# Density of states near the Fermi level, density and mean nearest-neighbour distance for a set of crystals that contain lead

The table below lists the density of states near the Fermi level, density and mean nearest-neighbour distance of 8 crystals that contain lead, all calculated with PBE+D3(BJ) in Quantum ESPRESSO.

| crystal | structure | DOS within 0.2 eV of the Fermi level (states/eV per atom) | density (g/cm³) | mean nearest-neighbour distance (Å) |
|---|---|---|---|---|
| Al2GePbO6 | P-3m1 | 0.111 | 6.01 | 1.9061 |
| GeSn2Pb | Pmm2 | 0.154 | 6.33 | 2.7595 |
| Al2SnPbO6 | P-3m1 | 0.111 | 6.45 | 1.9426 |
| ZnSiPbS4 | R3m | 0.258 | 4.60 | 2.4136 |
| SiPbAs2 | P3m1 | 0.130 | 5.65 | 2.4629 |
| Sn2Pb2Se3S3 | C2/m | 0.452 | 6.57 | 2.7008 |
| HgPbO2 | Pmma | 0.220 | 11.26 | 2.3598 |
| HgPbF6 | P4/mmm | 0.131 | 5.06 | 2.1347 |

Crystals with a larger mean nearest-neighbour distance tend to have a higher density of states near the Fermi level as well. Among the departures from this tendency is GeSn2Pb. Its mean nearest-neighbour distance of 2.7595 Å exceeds the 2.4136 Å of ZnSiPbS4, whereas its density of states near the Fermi level (0.154 states/eV per atom) is lower than the 0.258 states/eV per atom found for ZnSiPbS4. Likewise, SiPbAs2 has a larger mean nearest-neighbour distance than HgPbO2 (2.4629 Å and 2.3598 Å, respectively), but the density of states near the Fermi level of SiPbAs2 is lower: 0.130 states/eV per atom, compared with 0.220 states/eV per atom for HgPbO2.